This table lists the maximum atomic spin moment, maximum shift of a host atom, maximum gap near the Fermi level and outward shift of the neighbours of 6 point defects in crystals that contain iodine. All values were calculated with PBE+D3(BJ) in VASP.

| crystal | crystal structure | defect | max. spin moment of an atom (μB) | max. shift of a host atom (Å) | max. gap near the Fermi level (eV) | mean outward shift of neighbours (Å) |
|---|---|---|---|---|---|---|
| BiSeI | Pnma | Bi vacancy, cell of 23 atoms | 0.3 | 1.66 | 0.422 | -0.56 |
| SbI3 | P-31m | I vacancy, cell of 23 atoms | 0.1 | 0.31 | 0.646 | -0.22 |
| Sb2SeSI2 | Pmn2_1 | Sb-on-S antisite, cell of 24 atoms | 0.1 | 0.21 | 0.735 | 0.09 |
| MgHgI4 | P2_1/m | I-on-Hg antisite, cell of 24 atoms | 0.2 | 0.92 | 1.260 | 0.16 |
| LiAgAu2I8 | P-1 | I vacancy (next to 1 Au and 2 Li), cell of 23 atoms | 0.2 | 0.44 | 1.720 | 0.24 |
| LaIO | P4/nmm | I vacancy, cell of 23 atoms | 0.1 | 0.03 | 2.452 | -0.01 |

As a rule, the maximum gap near the Fermi level is larger where the outward shift of the neighbours is larger. This is a tendency, not a strict law. Compare the I-on-Hg antisite in MgHgI4 with the I vacancy in LaIO. Although the I-on-Hg antisite in MgHgI4 has the larger outward shift of the neighbours (0.16 Å, against -0.01 Å), its maximum gap near the Fermi level of 1.260 eV is smaller than the 2.452 eV of the I vacancy in LaIO. The I vacancy in LaIO has the largest maximum gap near the Fermi level in the table, at 2.452 eV. The smallest maximum gap near the Fermi level belongs to the Bi vacancy in BiSeI, at 0.422 eV.